# Computed surface energy, minimum direct gap and ionisation energy for a set of films with (11-20) faces

Calculations with PBE in VASP yielded the surface energy, minimum direct gap and ionisation energy of 16 films with (11-20) faces, which are listed below.

```
crystal	crystal structure	film	surface energy (J/m²)	minimum direct gap (eV)	ionisation energy (eV)
GaSb(11-20)	wurtzite	4.4 Å	0.3	1.33	5.08
AlGaAsN(11-20)	R3m	7.1 Å	0.1	0.79	4.84
MgZnSe2(11-20)	R3m	16.6 Å	0.4	1.93	5.92
AlGa2InAs4(11-20)	R3m	4.1 Å	0.4	1.78	5.30
RbLaCl4(11-20)	R-3m	5.1 Å	0.1	4.40	7.01
BeCdTeSe(11-20)	P3m1	6.2 Å	0.2	1.97	5.69
Zn5TeSe2S2(11-20)	R3m	4.0 Å	0.2	2.66	5.86
AlIn4Sb3As2(11-20)	R3m	4.5 Å	0.3	1.49	4.99
GaBSb2(11-20)	R3m	4.0 Å	0.3	1.04	5.00
LiGaSe2(11-20)	R3m	6.1 Å	0.3	1.45	5.83
Al3In2Sb5(11-20)	R3m	4.5 Å	0.4	1.39	5.01
AlN(11-20)	P6_3/mmc	9.9 Å	2.0	1.98	4.68
LiAlO2(11-20)	R-3m	8.5 Å	2.0	3.53	5.86
LiNbO3(11-20)	R3c	10.4 Å	0.9	3.14	6.65
GaCuAsBr(11-20)	R3m	4.1 Å	0.3	1.81	5.27
MgZrN2(11-20)	R-3m	8.0 Å	2.5	0.84	3.78
```

The data suggest that the minimum direct gap is generally larger in crystals whose ionisation energy is higher. Not all crystals follow this pattern. The ionisation energy is higher for LiGaSe2(11-20) (5.83 eV) than for AlN(11-20) (4.68 eV), whereas the minimum direct gap of LiGaSe2(11-20) (1.45 eV) is smaller than that of AlN(11-20) (1.98 eV). Although LiGaSe2(11-20) and LiAlO2(11-20) have nearly the same ionisation energy (5.83 eV and 5.86 eV), their minimum direct gap differs markedly (1.45 eV and 3.53 eV).